I calculated the densities of states near the Fermi level of 6 crystals that contain antimony with r2SCAN in VASP and list the results in the table below. The structures used here had been relaxed beforehand with PBE, a different method. I list the mean atomic mass for reference. It follows from the chemical formula rather than from the calculations.

```
crystal           DOS within 0.2 eV of the Fermi level (states/eV per atom)  mean atomic mass (u)
Mg2CdSb2 (P-3m1)                                                        0.1                    81
GaInSbP (R3m)                                                           0.1                    84
Cd2SbCl (P3m1)                                                          0.2                    96
Cu2BiSb (P-6m2)                                                         0.4                   114
TaSbSe5 (I4mm)                                                          0.4                   100
InCoAu2Sb (P3m1)                                                        0.6                   138
```

A higher mean atomic mass mostly goes along with a higher density of states near the Fermi level in this set.